Young's moduli of crystals of space group P4/mmm

The table holds 16 crystals of space group P4/mmm. It lists their Young's moduli. VASP was used to compute these with r2SCAN. Mean atomic mass is taken from the formula. It is not part of the computed results.

| crystal | Young's modulus (GPa) | mean atomic mass (u) |
|---|---|---|
| Al3Cu | 154 | 36.12 |
| ZrSiCN | 374 | 36.33 |
| ZrMoC2 | 457 | 52.80 |
| CoSiGe | 163 | 53.22 |
| Y2PN | 200 | 55.70 |
| Cd3BN3 | 95 | 55.72 |
| Zr2PC | 291 | 56.36 |
| CuSnPF | 107 | 58.06 |
| ZrTiPb2O6 | 242 | 64.95 |
| CaSnSe2 | 77 | 79.18 |
| CdHgS2 | 73 | 94.28 |
| GePbSe2 | 89 | 109.44 |
| Lu2SeS | 108 | 115.24 |
| AgInTe2 | 64 | 119.47 |
| LaIn2Sn | 71 | 121.81 |
| AgPt | 119 | 151.48 |

The Young's modulus mostly falls as the mean atomic mass grows. A few crystals may break this pattern. AgPt and CaSnSe2 go against this tendency. AgPt has the higher mean atomic mass, 151.48 u against 79.18 u. Yet its Young's modulus is higher, 119 GPa against 77 GPa. ZrMoC2 has the highest Young's modulus in the table, at 457 GPa. AgInTe2 has the lowest, at 64 GPa.